### Computed effective electron mass and lattice parameter a for crystals of space group P2 that contain oxygen

I've put the effective electron mass and lattice parameter a of 10 crystals of space group P2 that contain oxygen into the table below. The figures come from PBE calculations run in CP2K.

```
crystal    electron mass (mₑ)  a (Å)
HfGePbO6                1.390   5.85
LaYTaNbO8               2.434   5.23
SnSiO4                  0.515   5.83
HfSiGeO6                0.697   5.35
TaAl2SbO8               0.606   4.57
ZrSn3O8                 0.281   4.92
TiSiCO6                 2.483   4.79
HfSiSnO6                0.909   5.62
SiGeSnO6                0.487   5.40
ZrHfGe2O8               0.633   5.48
```

- The lattice parameter a ranges from 4.57 Å for TaAl2SbO8 up to 5.85 Å for HfGePbO6.
- The lattice parameter a does not follow the effective electron mass in any clear way in this set.
- The mean lattice parameter a is 5.58 Å for the 4 crystals that contain hafnium and 5.12 Å for all the others.